The following table gives the volume per atom, density and formation energy of 18 crystals that contain nickel, as calculated with PBE in the unnamed plane-wave code. The column for the mean atomic mass was determined by the formula of each compound, not by the calculations.

| crystal | structure | volume per atom (Å³) | density (g/cm³) | formation energy (eV/atom) | mean atomic mass (u) |
|---|---|---|---|---|---|
| RbK3Ni2O4 | Amm2 | 21.50 | 3.0 | −1.153 | 38.4 |
| Co2NiRuSi8 | P2/m | 13.51 | 5.1 | −0.397 | 41.9 |
| NbAl2Ni | I4/mmm | 14.66 | 5.8 | −0.170 | 51.4 |
| V6FeNi | Pm-3 | 12.62 | 6.9 | −0.182 | 52.5 |
| TiNi | R-3m | 13.93 | 6.4 | −0.112 | 53.3 |
| CoNiAsP | P-3m1 | 13.21 | 7.0 | −0.346 | 55.9 |
| MnFeCoNi5 | P4/mmm | 11.23 | 8.6 | −0.005 | 57.9 |
| TiNiGe | Pnma | 14.03 | 7.1 | −0.681 | 59.7 |
| Co2Ni3Cu2 | R3m | 11.17 | 8.9 | 0.027 | 60.1 |
| Rb4Ni3Pd3S8 | C2 | 24.77 | 4.1 | −0.747 | 60.8 |
| NiIr2RuSi8 | P2/m | 14.97 | 7.1 | −0.410 | 64.1 |
| Ni3Sn2S2 | R-3m | 16.85 | 6.7 | −0.381 | 68.2 |
| Fe3NiAs8 | P2/m | 15.60 | 7.3 | −0.258 | 68.8 |
| NiSnBi2O6 | Cm | 14.29 | 8.0 | −1.120 | 69.1 |
| LaGaNi2Si | I4mm | 17.27 | 6.8 | −0.658 | 70.8 |
| Al3Ga3CoNiPt2 | Pm | 15.25 | 8.7 | −0.605 | 79.8 |
| NiPd | C2/m | 13.26 | 10.3 | 0.030 | 82.6 |
| NiCu3Ir4 | P2 | 13.30 | 15.9 | 0.111 | 127.3 |

On the whole, the volume per atom decreased as the formation energy increased, so that crystals with a higher formation energy mostly had a smaller volume per atom. This did not hold for Ni3Sn2S2 and TiNiGe. The formation energy of Ni3Sn2S2, −0.381 eV/atom, exceeded that of TiNiGe, −0.681 eV/atom, but the volume per atom of Ni3Sn2S2 was larger, at 16.85 Å³ against 14.03 Å³. Of the crystals in the table, Rb4Ni3Pd3S8 had the largest volume per atom, at 24.77 Å³, and Co2Ni3Cu2 the smallest, at 11.17 Å³.